Table of volume per atom, longitudinal speed of sound and shear modulus for crystals of three elements

Below are the volume per atom, longitudinal speed of sound and shear modulus of 8 crystals of three elements. All values were calculated with PET-MAD-S 1.6 in UPET 0.3.1.

```
crystal   structure  volume per atom (Å³)  longitudinal speed of sound (km/s)  shear modulus (GPa)
ZrNbN2       P4/mmm                  11.5                                 6.8                93.65
TaNbN2        P-3m1                  10.7                                 6.6               183.95
TaNbC2         Imm2                  11.6                                 5.7                89.74
Si5Ge6Pb       P3m1                  22.9                                 5.1                38.70
ZrTiSn2      Pmn2_1                  21.8                                 4.7                48.55
Pt2SiGe        Pmma                  15.4                                 4.0                40.19
AgInTe2      P4/mmm                  27.3                                 3.4                24.56
Sr2AgPt         R3m                  35.1                                 3.1                13.60
```

For volume per atom, the extremes were Sr2AgPt at 35.1 Å³ and TaNbN2 at 10.7 Å³. A higher shear modulus tended to go with a smaller volume per atom.

One exception was ZrTiSn2: its shear modulus was higher than that of Pt2SiGe (48.55 GPa against 40.19 GPa), yet its volume per atom was larger (21.8 Å³ against 15.4 Å³). Across the table, the 3 crystals that contain niobium had a mean volume per atom of 11.3 Å³, and the others one of 24.5 Å³.